The table lists the formation energy and elastic constant C44 of 17 crystals of space group F-43m that contain copper. All values were calculated with MACE-MPA-0 in MACE.

| crystal | formation energy (eV/atom) | C44 (GPa) |
|---|---|---|
| AlCoNiCu | -0.185 | 120 |
| Al4GaCuO8 | -2.613 | 111 |
| AlNiCu2 | -0.271 | 111 |
| GaCoNiCu | -0.060 | 109 |
| AlCoCuRh | -0.342 | 108 |
| AlCu2Ru | -0.163 | 108 |
| AlNiCuRu | -0.167 | 106 |
| TiAlCuIr | -0.648 | 103 |
| AlNiCuRh | -0.362 | 97 |
| InNiCu2 | -0.012 | 74 |
| GaNiCuPt | -0.356 | 70 |
| InCoNiCu | 0.157 | 63 |
| ZnIn4CuO8 | -1.502 | 61 |
| Cr4InCuS8 | -0.660 | 41 |
| LiYCu4 | -0.186 | 35 |
| GaNi4CuSe8 | -0.307 | 34 |
| Cu2AgSn | 0.122 | 20 |

InCoNiCu came out with the highest formation energy (0.157 eV/atom), while Al4GaCuO8 had the lowest (-2.613 eV/atom). Across these crystals, the elastic constant C44 and the formation energy varied without any clear relation to each other. Along AlCoNiCu -0.185 eV/atom, GaCoNiCu -0.060 eV/atom, InCoNiCu 0.157 eV/atom, one element moved down its group while the others stayed the same, and each step raised the formation energy.